# Tantalum-doped crystals: distance to the site's neighbours, density of states near the Fermi level and change in volume per atom

In this section I turn to 13 tantalum-doped crystals. Their distance to the site's neighbours, density of states near the Fermi level and change in volume per atom, as listed below, come from calculations with PBE that I carried out in VASP.

```
crystal     crystal structure                      defect  mean distance to neighbours (Å)  DOS within 0.4 eV of the Fermi level (states/eV per atom)  change in volume (%)
La2Bi                  I4/mmm  Ta-doped, cell of 30 atoms                             3.21                                                       1.15                  −2.8
ZrHf2BC2                 P3m1  Ta-doped, cell of 24 atoms                             2.32                                                       0.25                  −1.6
Hf2S                 P6_3/mmc  Ta-doped, cell of 24 atoms                             2.57                                                       0.49                  −1.1
Hf4CN3                  Pm-3m  Ta-doped, cell of 32 atoms                             2.27                                                       0.29                  −0.6
HfNb3Al2C2               P3m1  Ta-doped, cell of 32 atoms                             2.18                                                       0.35                  −0.1
NbAs                  WC type  Ta-doped, cell of 36 atoms                             2.64                                                       0.29                   0.0
Ti                        fcc  Ta-doped, cell of 27 atoms                             2.91                                                       1.69                   0.2
TiSi2                    Cmcm  Ta-doped, cell of 30 atoms                             2.70                                                       0.31                   0.4
ZrHfW4                  F-43m  Ta-doped, cell of 24 atoms                             2.73                                                       0.51                   0.5
IrWO4                    Cmmm  Ta-doped, cell of 24 atoms                             2.02                                                       0.27                   0.6
RuWO5                    Pmma  Ta-doped, cell of 28 atoms                             1.96                                                       0.22                   0.8
ReWO6                  P4/mmm  Ta-doped, cell of 32 atoms                             1.97                                                       0.15                   1.0
Ir3RuO8                  Cmmm  Ta-doped, cell of 24 atoms                             1.99                                                       0.46                   1.7
```

On the whole, crystals with a larger distance to the site's neighbours also have a higher density of states near the Fermi level, although the rule is not without exceptions. Consider Ta-doped ZrHf2BC2 and Ta-doped Ir3RuO8. The distance to the site's neighbours is 2.32 Å for Ta-doped ZrHf2BC2 and 1.99 Å for Ta-doped Ir3RuO8, so Ta-doped ZrHf2BC2 has the larger distance to the site's neighbours. Its density of states near the Fermi level, however, is lower: 0.25 states/eV per atom, as against 0.46 states/eV per atom. The density of states near the Fermi level ranges from 0.15 states/eV per atom for Ta-doped ReWO6 to 1.69 states/eV per atom for Ta-doped Ti.